**The maximum atomic spin moment and density of states near the Fermi level of point defects in crystals that contain manganese**

Listed below are the maximum atomic spin moment and density of states near the Fermi level of 8 point defects in crystals that contain manganese, as calculated in GPAW with r2SCAN.

| crystal | crystal structure | defect | max. spin moment of an atom (μB) | DOS within 0.4 eV of the Fermi level (states/eV per atom) |
|---|---|---|---|---|
| MnSi | P2_13 | Si-on-Mn antisite, cell of 32 atoms | 2.159 | 0.464 |
| MnAlGe | P4/nmm | Al-on-Ge antisite, cell of 24 atoms | 2.432 | 0.324 |
| MnB2 | P6/mmm | Mg-doped, cell of 24 atoms | 3.250 | 0.171 |
| Mn2Ni5Pt | P4/mmm | 20% Cu | 3.667 | 0.588 |
| Ba2MnMoO6 | Fm-3m | 25% Rb | 4.023 | 0.119 |
| MnPtSb | half-Heusler | Pt vacancy, cell of 23 atoms | 4.077 | 0.329 |
| MnInCu4 | P6_3mc | Mn-on-In antisite, cell of 36 atoms | 4.083 | 0.335 |
| MnAuSn | half-Heusler | 25% Zn | 4.128 | 0.326 |

The maximum atomic spin moment does not appear to follow the density of states near the Fermi level in any consistent way across this set of crystals. With values of 0.324 states/eV per atom and 0.326 states/eV per atom, the Al-on-Ge antisite in MnAlGe and MnAuSn with 25% Zn are nearly alike in density of states near the Fermi level, whereas their maximum atomic spin moment of 2.432 μB and 4.128 μB sets them clearly apart. The largest maximum atomic spin moment in the table belongs to MnAuSn with 25% Zn, at 4.128 μB, while the smallest is that of the Si-on-Mn antisite in MnSi, at 2.159 μB.